**Crystals that contain aluminium: computed formation energy and mean nearest-neighbour distance**

For 19 crystals that contain aluminium, the formation energy and mean nearest-neighbour distance were computed with PBEsol in VASP 6.6.1. The table shows them. For completeness: the mean atomic mass is derived from the formula alone.

```
crystal      structure  formation energy (eV/atom)  mean atomic mass (u)  mean nearest-neighbour distance (Å)
Hf4ZnAl6Ag        C2/m                     −0.4188                  87.4                                2.740
TiTaAl6         P4/mmm                     −0.3679                  48.8                                2.700
Ti2NbAl9          C2/m                     −0.4179                  36.0                                2.695
Al4AuPt           Cccm                     −0.4785                  83.3                                2.638
Al7Co             Pmmm                     −0.1035                  31.0                                2.632
AlIn2Sb2P         Imm2                     −0.1186                  88.5                                2.625
TiAl2Ni         Pmn2_1                     −0.4377                  40.1                                2.589
Ti3AlNi4         Im-3m                     −0.4360                  50.7                                2.553
ErMn2AlAs         I4mm                     −0.3654                  75.8                                2.525
Al4NiRhRu2        Pmm2                     −0.8020                  59.0                                2.520
Al2CdCu          P-3m1                      0.0316                  57.5                                2.499
Al2In2Sb3N        Cmm2                     −0.0316                  82.9                                2.307
Al3BSbAs3         Ima2                     −0.0882                  54.8                                2.293
Ta6AlSiC4        P-6m2                     −0.6178                  99.1                                2.279
Al2B3As2P3        Imm2                     −0.1368                  32.9                                2.104
AlGa4P2N3           Cm                     −0.4479                  41.0                                2.024
AlGa5PN5            Cm                     −0.5780                  39.7                                1.971
Al5Ga3As4N4         Cm                     −0.2520                  43.7                                1.962
AlCo2AgO4         C2/m                     −1.0503                  39.6                                1.919
```

Of the crystals in the table, Hf4ZnAl6Ag has the largest mean nearest-neighbour distance, 2.740 Å, and AlCo2AgO4 the smallest mean nearest-neighbour distance, 1.919 Å. I see no clear link between the mean atomic mass and the mean nearest-neighbour distance here. TiAl2Ni and AlGa5PN5 have nearly the same mean atomic mass (40.1 u and 39.7 u) but clearly different mean nearest-neighbour distances (2.589 Å and 1.971 Å).